Effective hole mass and effective electron mass for a set of crystals of three elements

The effective hole mass and effective electron mass given here for 14 crystals of three elements were calculated, with GLLB-SC as the method and GPAW 26.7.0 as the code. The geometries used here come from an earlier relaxation with PBEsol.

| crystal | structure | hole mass (mₑ) | electron mass (mₑ) |
|---|---|---|---|
| GaIn3P4 | Amm2 | 0.22 | 0.102 |
| Zn3Te2Se | P3m1 | 0.23 | 0.122 |
| Cd2TeS | Cm | 0.35 | 0.120 |
| SiSnC2 | R3m | 0.38 | 0.328 |
| Ba4TeS3 | Pm-3m | 0.47 | 0.427 |
| Cu4I3Cl | Cm | 0.51 | 0.236 |
| Sc3InN4 | Cmmm | 0.58 | 0.412 |
| Si7SnC8 | Pm | 0.73 | 0.361 |
| Sr2PCl | R-3m | 1.00 | 0.504 |
| MgZnO2 | Cm | 1.20 | 0.360 |
| GeSnF4 | C222_1 | 1.61 | 0.806 |
| As2PN5 | Cm | 1.62 | 0.327 |
| HfTiS4 | I-4 | 2.07 | 1.344 |
| Ba3SrF8 | Pm-3m | 2.28 | 0.714 |

In most cases, the crystal with the larger effective electron mass also has the larger effective hole mass. An example that does not fit is Ba4TeS3, whose effective electron mass (0.427 mₑ) is larger than that of As2PN5 (0.327 mₑ), although its effective hole mass (0.47 mₑ) is smaller than that of As2PN5 (1.62 mₑ). SiSnC2 and As2PN5 have nearly the same effective electron mass (0.328 mₑ and 0.327 mₑ), but clearly different effective hole mass: 0.38 mₑ against 1.62 mₑ.